# Table of density, linear thermal expansion coefficient at 300 K and Grüneisen parameter for crystals with the fluorite structure

Calculated values (PBEsol, VASP) of the density, linear thermal expansion coefficient at 300 K and Grüneisen parameter for 7 crystals with the fluorite structure follow.

```
crystal  density (g/cm³)  linear thermal expansion at 300 K (×10⁻⁶/K)  Grüneisen parameter at 300 K
PtSn2             10.669                                         11.7                          2.05
PtGe2             10.478                                         11.3                          1.99
NiGe2              7.440                                         13.7                          1.95
PtSi2              8.743                                          8.2                          1.78
BaCl2              3.605                                         22.1                          1.75
SrH2               3.054                                         12.5                          1.00
ScH2               2.951                                          6.1                          0.99
```

Where the Grüneisen parameter is larger, the density is mostly higher too. The tendency fails for NiGe2 and PtSi2. Although NiGe2 has the larger Grüneisen parameter (1.95 against 1.78), its density is lower (7.440 g/cm³ against 8.743 g/cm³). Density grows steadily down the group: PtSi2 8.743 g/cm³, PtGe2 10.478 g/cm³, PtSn2 10.669 g/cm³. PtSi2 and BaCl2 have nearly the same Grüneisen parameter (1.78 and 1.75) but clearly different density (8.743 g/cm³ and 3.605 g/cm³). The highest density in the table belongs to PtSn2 (10.669 g/cm³), the lowest to ScH2 (2.951 g/cm³).